# Crystals of three elements: mean nearest-neighbour distance, minimum optical phonon frequency and maximum zone-centre phonon frequency without LO shift

This screening covers 13 crystals of three elements. For each crystal, the mean nearest-neighbour distance, minimum optical phonon frequency and maximum zone-centre phonon frequency without LO shift were computed at the PW91 level using VASP.

| crystal | mean nearest-neighbour distance (Å) | min. optical phonon at Γ (cm⁻¹) | max. phonon at Γ, no LO shift (cm⁻¹) |
|---|---|---|---|
| NaLiC2 (Imm2) | 1.82 | 171.1 | 1877 |
| ZnGeN2 (R3m) | 1.90 | 119.4 | 746 |
| ScAl3N4 (Pm-3m) | 2.11 | 248.9 | 693 |
| InCuO2 (R-3m) | 1.94 | 121.2 | 630 |
| ZrW3N4 (Pm-3m) | 2.21 | -341.8 | 492 |
| ZnCdO2 (P-4m2) | 2.07 | 97.1 | 476 |
| Al2CuRu (P4/mmm) | 2.59 | 131.5 | 395 |
| CsBiO3 (cubic perovskite) | 2.39 | 90.6 | 363 |
| KCuO (half-Heusler) | 2.54 | -105.6 | 273 |
| Na3LiBr4 (P-43m) | 2.69 | 43.8 | 272 |
| KAgO (half-Heusler) | 2.65 | 66.3 | 229 |
| ZnCdSe2 (P-4m2) | 2.55 | 51.6 | 185 |
| HfPtGe (half-Heusler) | 2.68 | 163.6 | 176 |

Of all crystals listed, Na3LiBr4 has the largest mean nearest-neighbour distance (2.69 Å). NaLiC2 has the smallest mean nearest-neighbour distance (1.82 Å). There is an inverse tendency between mean nearest-neighbour distance and maximum zone-centre phonon frequency without LO shift. Crystals with a larger mean nearest-neighbour distance mostly show a lower maximum zone-centre phonon frequency without LO shift. An example against the trend is Al2CuRu. Its mean nearest-neighbour distance of 2.59 Å exceeds the 2.54 Å of KCuO. Its maximum zone-centre phonon frequency without LO shift of 395 cm⁻¹ is nonetheless higher than that of KCuO, which is 273 cm⁻¹. In the table of phonon frequencies, imaginary frequencies are listed as negative numbers. Where such a value appears, the structure is not stable as given.